Results for crystals with the cubic perovskite structure: band gaps

The table lists the band gaps of 11 crystals with the cubic perovskite structure, as calculated at the PBE+D4 level with the unnamed plane-wave code. The mean atomic mass is not a result of the calculations but follows directly from the chemical formula.

\begin{tabular}{lrr}
\hline
crystal & band gap (eV) & mean atomic mass (u) \\
\hline
KMgF3 & 7.1 & 24 \\
RbCaF3 & 6.5 & 37 \\
RbZnF3 & 3.8 & 42 \\
LaAlO3 & 3.5 & 43 \\
BaZrO3 & 3.2 & 55 \\
BaSnO3 & 0.7 & 61 \\
TlCdF3 & 3.8 & 75 \\
CsPbCl3 & 2.1 & 89 \\
CsPbBr3 & 1.6 & 116 \\
CsSnI3 & 0.3 & 126 \\
CsPbI3 & 1.3 & 144 \\
\hline
\end{tabular}

The band gap ranges from 0.3 eV for CsSnI3 to 7.1 eV for KMgF3. Where the band gap is larger, the mean atomic mass is mostly lower.

Not every pair fits. For TlCdF3 the band gap is 3.8 eV and the mean atomic mass is 75 u. For BaZrO3 they are 3.2 eV and 55 u. The mean atomic mass of TlCdF3 is higher, although its band gap is larger. A continuous decrease of the band gap is found in the series CsPbCl3 2.1 eV, CsPbBr3 1.6 eV, CsPbI3 1.3 eV, where one element is successively replaced by the one below it in the same group. For the 4 entries that contain fluorine, the band gap averages 5.3 eV. The remaining entries average 1.8 eV.